The table below lists the minimum direct gap and electron affinity of 15 films with (100) faces, and every value in it was calculated with PBE0@PBE in GPAW 26.7.0. Before these calculations, the crystal structures had already been relaxed with a different method, r2SCAN.

| crystal | crystal structure | film | minimum direct gap (eV) | electron affinity (eV) |
|---|---|---|---|---|
| BPS4(100) | I-4 | 5.3 Å | 4.234 | 2.72 |
| K2HBrO(100) | P2_1/m | 6.3 Å | 5.544 | 0.65 |
| LaLuO3(100) | P2_1/m | 11.9 Å | 5.769 | 1.32 |
| InI(100) | Cmcm | 7.1 Å | 3.100 | 2.97 |
| GeO2(100) | rutile | 6.6 Å | 4.987 | 5.30 |
| K2Zn6O7(100) | P4_2/mnm | 10.8 Å | 3.514 | 3.33 |
| Ag3PS4(100) | Pmn2_1 | 7.5 Å | 3.982 | 2.97 |
| Al2BAsP2(100) | Imm2 | 7.3 Å | 2.423 | 3.97 |
| SrBrF(100) | P4/nmm | 8.3 Å | 6.124 | 1.12 |
| Sr2HfSnO6(100) | I4/m | 5.7 Å | 5.396 | 1.74 |
| Si2Sn(100) | I-4m2 | 8.2 Å, H-capped | 2.107 | 3.04 |
| InHO2(100) | Pmn2_1 | 6.7 Å | 4.125 | 4.31 |
| Cd2Sn3O8(100) | C2/m | 10.6 Å | 4.031 | 3.96 |
| Zn5SeS4(100) | Imm2 | 3.8 Å | 4.630 | 2.62 |
| CsCSN(100) | Pnma | 11.9 Å | 5.893 | 0.78 |

Of all the crystals listed, SrBrF(100) has the largest minimum direct gap (6.124 eV) and Si2Sn(100) the smallest (2.107 eV). As a rule of thumb for this table, a larger electron affinity mostly comes with a smaller minimum direct gap, even if not every pair of crystals follows it. An exception can be found in GeO2(100) and InI(100). With 5.30 eV, GeO2(100) has a larger electron affinity than InI(100) with 2.97 eV, yet its minimum direct gap (4.987 eV) is larger than the minimum direct gap of InI(100) (3.100 eV). The tendency also fails for InHO2(100) compared with Si2Sn(100). Here InHO2(100) is the crystal with the larger electron affinity (4.31 eV versus 3.04 eV), and still its minimum direct gap is larger, since it comes to 4.125 eV, whereas Si2Sn(100) has 2.107 eV. The electron affinity of Al2BAsP2(100) (3.97 eV) is almost equal to that of Cd2Sn3O8(100) (3.96 eV), and yet their values of minimum direct gap are clearly apart: 2.423 eV for Al2BAsP2(100) and 4.031 eV for Cd2Sn3O8(100).